Computed maximum gap near the Fermi level, distance to the site's neighbours and change in volume per atom for a set of cerium-doped crystals

The following table collects maximum gap near the Fermi level, distance to the site's neighbours and change in volume per atom for 7 cerium-doped crystals. These are calculated values, obtained with PBEsol using the unnamed code.

| crystal | crystal structure | defect | max. gap near the Fermi level (eV) | mean distance to neighbours (Å) | change in volume (%) |
|---|---|---|---|---|---|
| Y2O3 | Ia-3 | Ce-doped, cell of 40 atoms | 3.991 | 2.35 | 0.91 |
| Ta2O5 | C2/c | Ce-doped, cell of 42 atoms | 2.079 | 2.22 | 2.54 |
| ZrO2 | P2_1/c | Ce-doped, cell of 24 atoms | 2.111 | 2.26 | 2.94 |
| HfO2 | P2_1/c | Ce-doped, cell of 24 atoms | 2.069 | 2.26 | 3.09 |
| CaF2 | fluorite | Ce-doped, cell of 24 atoms | 6.845 | 2.44 | 3.77 |
| Al2O3 | R-3c | Ce-doped, cell of 40 atoms | 4.501 | 2.31 | 4.75 |
| SrTiO3 | cubic perovskite | Ce-doped, cell of 40 atoms | 1.824 | 2.11 | 5.28 |

Crystals with a larger distance to the site's neighbours tend to have a larger maximum gap near the Fermi level as well. Ce-doped Y2O3 and Ce-doped Al2O3 are one example that goes against this tendency. Ce-doped Y2O3 has the larger distance to the site's neighbours (2.35 Å against 2.31 Å), but its maximum gap near the Fermi level is smaller: 3.991 eV against 4.501 eV. The maximum gap near the Fermi level ranges from 1.824 eV for Ce-doped SrTiO3 to 6.845 eV for Ce-doped CaF2.